In a series of GPAW 26.7.0 calculations with r2SCAN, the formation energy, degree of spin polarisation near the Fermi level and maximum atomic spin moment were determined for 8 crystals of space group P-3m1, and the table summarizes the outcome.

| crystal | formation energy (eV/atom) | degree of spin polarisation (%) | max. spin moment of an atom (μB) |
|---|---|---|---|
| LaTiAl2O6 | -3.09 | 100 | 0.8 |
| HfCrN2 | -1.09 | 27 | 2.4 |
| Nb2CrCN2 | -0.89 | 4 | 2.7 |
| Fe3Co2Pt | -0.19 | 71 | 3.2 |
| Fe3Co2Ni | -0.13 | 76 | 3.1 |
| FePdTe2 | -0.13 | 23 | 3.0 |
| Al3Co | -0.10 | 27 | 1.0 |
| Co5Pd | 0.05 | 65 | 2.0 |

No evident connection between the degree of spin polarisation near the Fermi level and the formation energy can be read from the table.